We calculated the band gaps of 11 crystals of space group R3. The method was LDA, and the program was CP2K 2026.2. The results fill the table below. A separate method, r2SCAN, was used earlier to relax the crystal structures. The mean atomic mass is bookkeeping. It follows from the formula of each crystal.

| crystal | band gap (eV) | mean atomic mass (u) |
|---|---|---|
| ZnCuSn2O6 | 0.00 | 46.2 |
| Ni4Si3Ge | 0.00 | 49.0 |
| LaSc2TiO6 | 0.00 | 37.3 |
| Sc2TiBiO6 | 0.00 | 44.3 |
| Sc2TiInO6 | 0.00 | 34.9 |
| ZnSn2PbO6 | 0.72 | 60.6 |
| Zr3Si3N8 | 2.33 | 33.6 |
| NaTi2BiO6 | 2.61 | 42.4 |
| AlGa3O6 | 3.24 | 33.2 |
| ScAl2GaO6 | 4.36 | 26.5 |
| Al3GaO6 | 4.77 | 24.7 |

On average, the band gap is 4.12 eV for the 3 crystals that contain gallium, and 0.71 eV for the others. As a rule, the band gap goes down as the mean atomic mass goes up. It is a tendency, not a law.

Not every crystal fits. ZnSn2PbO6 has a higher mean atomic mass than LaSc2TiO6, 60.6 u against 37.3 u. Yet its band gap is larger, 0.72 eV against 0.00 eV. Likewise, compare NaTi2BiO6 with Sc2TiInO6. The mean atomic mass is 42.4 u for NaTi2BiO6 and 34.9 u for Sc2TiInO6. The band gap is 2.61 eV for NaTi2BiO6 and 0.00 eV for Sc2TiInO6. Here the crystal with the higher mean atomic mass has the band gap that is larger.